# Table: lattice parameter a, band gap and density of crystals of space group Fm-3m

For 7 crystals of space group Fm-3m, the lattice parameter a, band gap and density were calculated with revPBE in Quantum ESPRESSO 7.5. The results are given below. Unlike the other columns, the mean atomic mass follows from the formula alone.

| crystal | a (Å) | mean atomic mass (u) | band gap (eV) | density (g/cm³) |
|---|---|---|---|---|
| FeSn2H6 | 7.2860 | 33.3 | 0.183 | 5.1 |
| Ba2TiNbO6 | 8.2015 | 51.1 | 0.000 | 6.2 |
| FePb2H6 | 7.4809 | 52.9 | 0.802 | 7.6 |
| Ba2ZnMoO6 | 8.2357 | 53.2 | 2.294 | 6.3 |
| Ba2ZnTeO6 | 8.3044 | 56.4 | 0.429 | 6.5 |
| Ba2HfTiO6 | 8.2698 | 59.7 | 2.394 | 7.0 |
| Ba2ZnWO6 | 8.2530 | 62.0 | 3.095 | 7.3 |

The density ranges from 5.1 g/cm³ for FeSn2H6 to 7.6 g/cm³ for FePb2H6. In general, a larger band gap goes with a higher density in this table. One exception is Ba2HfTiO6 compared with FePb2H6. Its band gap of 2.394 eV exceeds the 0.802 eV of FePb2H6, while its density of 7.0 g/cm³ is lower than the 7.6 g/cm³ of FePb2H6.